The table lists the defect formation energy and maximum shift of a host atom of 13 hydrogen interstitials in crystals that contain platinum. All values were calculated with PBEsol in VASP.

| crystal | crystal structure | defect | defect formation energy (eV) | max. shift of a host atom (Å) |
|---|---|---|---|---|
| Pt2Si3 | P6_3/mmc | H interstitial, cell of 31 atoms | 0.86 | 0.39 |
| Nb3Pt | Pm-3n | H interstitial, cell of 33 atoms | -0.03 | 0.18 |
| PdPt3Si4 | Pm | H interstitial, cell of 33 atoms | 1.37 | 0.17 |
| HfPtSi | Pnma | H interstitial, cell of 25 atoms | 0.23 | 0.11 |
| CoPtO2 | R-3m | H interstitial, cell of 29 atoms | 0.30 | 0.11 |
| Ti2AuPt | P4/mmm | H interstitial, cell of 33 atoms | -0.19 | 0.11 |
| PtO2 | Pnnm | H interstitial, cell of 25 atoms | -0.27 | 0.10 |
| PtRuRe2Si2 | Pmn2_1 | H interstitial, cell of 25 atoms | 0.64 | 0.10 |
| Al4CuPt | P4/mmm | H interstitial, cell of 25 atoms | 0.31 | 0.06 |
| PtRh | R-3m | H interstitial, cell of 33 atoms | 0.22 | 0.06 |
| ScTi2Pt9 | P4/mmm | H interstitial, cell of 25 atoms | 0.54 | 0.06 |
| FePt | P4/mmm | H interstitial, cell of 33 atoms | 0.27 | 0.05 |
| Pt | fcc | H interstitial, cell of 28 atoms | 0.48 | 0.04 |

There is no clear link between the defect formation energy and the maximum shift of a host atom in these data. The defect formation energy is highest for the H interstitial in PdPt3Si4, 1.37 eV, and lowest for the H interstitial in PtO2, -0.27 eV. For the 4 crystals that contain silicon, the defect formation energy averages 0.78 eV. The remaining crystals average 0.18 eV.

Each defect is neutral. Its energy assumes atoms are exchanged with the pure elements.